**Crystals with the wurtzite structure: calculated Young's modulus, transverse speed of sound and lattice parameter c**

We calculated the Young's modulus, transverse speed of sound and lattice parameter c of 11 crystals with the wurtzite structure at the LDA level with CP2K. The values are listed in the table below.

```json
[
  {"crystal": "BP", "Young's modulus (GPa)": 387.5, "transverse speed of sound (km/s)": 7.5, "c (Å)": 5.24},
  {"crystal": "SiGe", "Young's modulus (GPa)": 150.2, "transverse speed of sound (km/s)": 3.9, "c (Å)": 6.38},
  {"crystal": "InN", "Young's modulus (GPa)": 149.7, "transverse speed of sound (km/s)": 2.8, "c (Å)": 5.70},
  {"crystal": "GaP", "Young's modulus (GPa)": 138.7, "transverse speed of sound (km/s)": 3.6, "c (Å)": 6.28},
  {"crystal": "AlP", "Young's modulus (GPa)": 121.3, "transverse speed of sound (km/s)": 4.5, "c (Å)": 6.30},
  {"crystal": "SiSn", "Young's modulus (GPa)": 106.9, "transverse speed of sound (km/s)": 3.0, "c (Å)": 6.88},
  {"crystal": "InP", "Young's modulus (GPa)": 86.5, "transverse speed of sound (km/s)": 2.6, "c (Å)": 6.77},
  {"crystal": "GaSb", "Young's modulus (GPa)": 84.9, "transverse speed of sound (km/s)": 2.4, "c (Å)": 7.04},
  {"crystal": "CuO", "Young's modulus (GPa)": 63.0, "transverse speed of sound (km/s)": 1.9, "c (Å)": 5.34},
  {"crystal": "CdSe", "Young's modulus (GPa)": 44.0, "transverse speed of sound (km/s)": 1.7, "c (Å)": 6.99},
  {"crystal": "CdO", "Young's modulus (GPa)": 42.9, "transverse speed of sound (km/s)": 1.5, "c (Å)": 5.63}
]
```

On the whole, the transverse speed of sound tends to be higher where the Young's modulus is higher. A comparison of InN and AlP runs against this tendency. InN has the higher Young's modulus of the two (149.7 GPa against 121.3 GPa), while its transverse speed of sound (2.8 km/s) is lower than that of AlP (4.5 km/s).

A mean Young's modulus of 183.5 GPa is found for the 4 crystals that contain phosphorus, and a mean of 91.7 GPa for all others. In the series BP 387.5 GPa, AlP 121.3 GPa, GaP 138.7 GPa, InP 86.5 GPa, only one element is replaced by members further down its group, but the Young's modulus follows no uniform direction.